Calculated maximum atomic spin moment and band gap on the k-point mesh for crystals of space group P4/mmm

For this table we calculated the maximum atomic spin moment and band gap on the k-point mesh of 9 crystals of space group P4/mmm, using r2SCAN as implemented in VASP. Structure relaxation was done in an earlier step, using PBE+U. Zero stands for any gap under 0.1 eV.

| crystal | max. spin moment of an atom (μB) | gap on the k-point mesh (eV) |
|---|---|---|
| Cs2MnZnF6 | 4.6 | 3.27 |
| Mg6MnCoO8 | 4.4 | 0.00 |
| SrCo7O9 | 2.4 | 0.00 |
| Rb2KNi3F9 | 1.8 | 2.45 |
| K3MgNi2F9 | 1.8 | 2.55 |
| RbKNi2F6 | 1.7 | 3.13 |
| Ba4VRuO8 | 1.0 | 0.00 |
| KBa2V3O10 | 0.0 | 0.28 |
| KYV2O7 | 0.0 | 0.25 |

The 3 crystals that contain vanadium have a mean maximum atomic spin moment of 0.3 μB. The others average 2.8 μB. Knowing the band gap on the k-point mesh of a crystal here tells you little about its maximum atomic spin moment.